Point defects in crystals that contain tellurium: defect formation energy and outward shift of the neighbours

The defect formation energy and outward shift of the neighbours given here for 16 point defects in crystals that contain tellurium are computed values. They come from MACE-MPA-0 calculations carried out with MACE 0.3.16.

| crystal | crystal structure | defect | defect formation energy (eV) | mean outward shift of neighbours (Å) |
|---|---|---|---|---|
| SnTe | rock salt | Sn-on-Te antisite, cell of 32 atoms | 0.55 | -0.083 |
| GeSb2Te3Se | – | Ge vacancy, sheet, cell of 27 atoms | 1.02 | -0.077 |
| Bi2Sb2Te4SeS | – | Te vacancy (site 2 of 4), sheet, cell of 19 atoms | 1.38 | -0.068 |
| MgCd5Te3S3 | Pm | S vacancy (next to 4 Cd), cell of 23 atoms | 2.70 | -0.046 |
| ReMoTe2S2 | Imm2 | S-on-Re antisite, cell of 24 atoms | 2.49 | -0.040 |
| ZnCd2Hg3Te6 | P3m1 | Cd-on-Hg antisite (site 2 of 3), cell of 36 atoms | -0.60 | -0.008 |
| CaPbTe2 | P4/mmm | Pb-on-Ca antisite, cell of 32 atoms | 2.53 | 0.044 |
| BiSbTe2Se | – | Bi vacancy, sheet, cell of 19 atoms | 1.79 | 0.083 |
| Cd6TeSe2S3 | P3m1 | Se-on-S antisite (site 2 of 3), cell of 36 atoms | -0.07 | 0.090 |
| La5AgTe8 | I-4 | Te vacancy (site 1 of 2), cell of 27 atoms | 1.80 | 0.116 |
| InTe | rock salt | In vacancy, cell of 31 atoms | 0.41 | 0.124 |
| AsPTe3 | – | Te vacancy (next to 3 P), sheet, cell of 29 atoms | 0.45 | 0.145 |
| CrGeTe3 | – | Cr vacancy, sheet, cell of 29 atoms | 1.75 | 0.209 |
| ZnCd3Te3Se | R3m | Te-on-Zn antisite, cell of 32 atoms | 2.02 | 0.228 |
| In4Te3O3 | Cm | O vacancy (site 3 of 3), cell of 29 atoms | 3.03 | 0.228 |
| ZnTe | zinc blende | Te-on-Zn antisite, cell of 32 atoms | 1.54 | 0.270 |

Within this set, the defect formation energy does not follow the outward shift of the neighbours in any evident way. Of all crystals listed, the O vacancy in In4Te3O3 has the highest defect formation energy (3.03 eV). The Cd-on-Hg antisite in ZnCd2Hg3Te6 has the lowest defect formation energy (-0.60 eV).

Only neutral defects are included. Their energies assume that atoms are exchanged with the pure elements.